### Calculated maximum gap near the Fermi level and maximum atomic spin moment for point defects in crystals that contain cadmium

The table lists maximum gap near the Fermi level and maximum atomic spin moment for 8 point defects in crystals that contain cadmium, all calculated at the HSE06@PBE level with GPAW 26.7.0. The crystal structures were relaxed beforehand with r2SCAN.

```
crystal,crystal structure,defect,max. gap near the Fermi level (eV),max. spin moment of an atom (μB)
MgCd3O4,Amm2,"Ag-doped, cell of 32 atoms",1.2,0.297
MgCdSeS,Pmm2,"P-doped, cell of 32 atoms",1.2,0.220
ZnCdTe2,Cm,"Sb-doped, cell of 32 atoms",0.7,0.241
MgCdSiSnO6,R3,"Cd-on-Sn antisite, cell of 70 atoms",2.9,0.160
MgZn2CdO4,Pm,6.25% N,1.8,0.232
Al2CdSe4,I-4,"Bi-doped, cell of 35 atoms",1.7,0.213
In2CdSe4,P-42m,"P-doped, cell of 28 atoms",1.4,0.277
Al4CdO7,C2/c,6.25% Hg,3.0,0.184
```

- Crystals with a larger maximum atomic spin moment mostly have a smaller maximum gap near the Fermi level, though not in every case.
- Not every pair fits. Ag-doped MgCd3O4 has 0.297 μB for the maximum atomic spin moment and Sb-doped ZnCdTe2 has 0.241 μB, but the maximum gap near the Fermi level of Ag-doped MgCd3O4 (1.2 eV) is larger than that of Sb-doped ZnCdTe2 (0.7 eV).
- Mean maximum gap near the Fermi level: 2.2 eV for the 4 crystals that contain oxygen, 1.2 eV for all others.
- Between Sb-doped ZnCdTe2 (0.7 eV) and Al4CdO7 with 6.25% Hg (3.0 eV) lies the whole spread of maximum gap near the Fermi level in this table.